# Crystals of three elements: Fermi velocity and density of states near the Fermi level

The following table collects the calculated Fermi velocity and density of states near the Fermi level of 9 crystals of three elements. The calculations were carried out in GPAW 26.7.0 at the PBE level. All calculations use structures relaxed beforehand with LDA. The column of mean atomic masses does not derive from the calculations. It follows from the composition given by the formula.

```
crystal            mean atomic mass (u)  mean Fermi velocity (×10⁵ m/s)  DOS within 0.2 eV of the Fermi level (states/eV per atom)
Ga2SbP (Cm)                          73                             9.2                                                        0.3
TiNbSi2 (Pmmm)                       49                             4.7                                                        0.6
CaHfPt2 (Amm2)                      152                             4.6                                                        0.5
CdSiAs2 (P3m1)                       73                             3.8                                                        0.4
TiNiCu (I4mm)                        57                             3.6                                                        0.5
Cu2IN (I-4m2)                        67                             3.4                                                        0.6
AlNi2Mo (Heusler)                    60                             3.3                                                        0.8
BaHfPt2 (Amm2)                      176                             3.1                                                        0.7
AlFe2Mo (Heusler)                    59                             1.9                                                        0.9
```

The highest Fermi velocity in the table belongs to Ga2SbP, with 9.2 ×10⁵ m/s, and the lowest to AlFe2Mo, with 1.9 ×10⁵ m/s. A higher Fermi velocity goes, as a rule, with a lower density of states near the Fermi level. Of TiNbSi2 and CdSiAs2, it is TiNbSi2 that has the higher Fermi velocity (4.7 ×10⁵ m/s, against 3.8 ×10⁵ m/s for CdSiAs2). Its density of states near the Fermi level, however, is higher: 0.6 states/eV per atom against 0.4 states/eV per atom.